For 13 crystals that contain selenium, we calculated the volume per atom, band gap and formation energy with PBE, running the unnamed code. Here is what came out. The mean atomic mass is not a calculated result. It follows directly from the formula.

```
crystal       structure  volume per atom (Å³)  band gap (eV)  mean atomic mass (u)  formation energy (eV/atom)
Y3Au3Se4S2           R3                  26.7           0.00                103.14                      -1.071
MgCdSe2             R3m                  28.3           1.26                 73.66                      -0.939
MgMnSe2           P-4m2                  25.8           2.04                 59.30                      -0.853
Li2Pd3SeO8         R-3m                  11.8           0.00                 38.58                      -0.743
Ta3Se2             Aem2                  24.2           0.00                140.16                      -0.541
Zn3Se2S            Cmcm                  27.7           0.49                 64.36                      -0.527
TiSnPb2Se6         Pmm2                  30.6           0.00                105.48                      -0.506
Zn4CdHg3Se8         R3m                  26.9           0.00                100.47                      -0.483
ZnPb2Se2S         I-4m2                  32.8           0.83                111.63                      -0.433
AlCuSiSe4          Ama2                  24.0           0.00                 62.07                      -0.405
Cd2Pb3Te3Se2         Cm                  38.9           1.09                138.72                      -0.375
CdHgPb3Se5         Imm2                  36.4           0.77                132.95                      -0.374
Cu2SeO            P-6m2                  13.2           0.00                 55.52                      -0.068
```

The volume per atom ranges from 11.8 Å³ for Li2Pd3SeO8 up to 38.9 Å³ for Cd2Pb3Te3Se2. Where the mean atomic mass is higher, the volume per atom is usually larger too. Ta3Se2 and MgCdSe2 go against this. The mean atomic mass of Ta3Se2 is higher (140.16 u versus 73.66 u), but its volume per atom, 24.2 Å³, is smaller than the 28.3 Å³ of MgCdSe2. If we take only the 4 crystals that contain lead, their mean volume per atom is 34.7 Å³, while the rest of the table averages 23.2 Å³. Ta3Se2 and Cd2Pb3Te3Se2 have almost the same mean atomic mass (140.16 u and 138.72 u), but their volume per atom differs clearly, 24.2 Å³ against 38.9 Å³.